Exercise: defect formation energy, density of states near the Fermi level and outward shift of the neighbours across point defects in crystals that contain tungsten

Using the unnamed code with PBE, defect formation energy, density of states near the Fermi level and outward shift of the neighbours were computed for 10 point defects in crystals that contain tungsten, and these values make up the table below.

| crystal | crystal structure | defect | defect formation energy (eV) | DOS within 0.4 eV of the Fermi level (states/eV per atom) | mean outward shift of neighbours (Å) |
|---|---|---|---|---|---|
| WSiC2 | P3m1 | Si-on-W antisite (site 2 of 3), cell of 48 atoms | −0.610 | 0.360 | −0.152 |
| WAs2 | C2/m | As vacancy (6-fold site), cell of 35 atoms | 1.228 | 0.479 | −0.046 |
| HfWN2 | P-6m2 | W-on-Hf antisite, cell of 36 atoms | 2.811 | 0.253 | −0.045 |
| TaW2 | Fmmm | W vacancy, −1.2% biaxial strain in the (001) plane, cell of 35 atoms | 4.011 | 0.596 | −0.027 |
| Ta3W4 | R3 | W-on-Ta antisite, cell of 35 atoms | −0.288 | 0.568 | −0.011 |
| WMo3N4 | P-3m1 | W vacancy, cell of 31 atoms | −0.823 | 0.396 | 0.003 |
| HfNbW2C3 | R3m | W vacancy (6-fold site), cell of 27 atoms | 2.792 | 0.420 | 0.034 |
| IrWO4 | I4_1md | Ir-on-W antisite, cell of 24 atoms | 2.577 | 0.407 | 0.051 |
| WMoN2 | P3m1 | W vacancy, cell of 35 atoms | 1.703 | 0.606 | 0.057 |
| VW2N3 | Amm2 | W vacancy (site 1 of 2), cell of 29 atoms | −2.305 | 0.338 | 0.067 |

If the crystals are sorted by outward shift of the neighbours, the defect formation energy column does not follow in any clear way. At the top of the range stands the W vacancy in VW2N3, with an outward shift of the neighbours of 0.067 Å. At the bottom stands the Si-on-W antisite in WSiC2, with −0.152 Å. For these neutral defects, the energies correspond to exchanging atoms with the pure elements.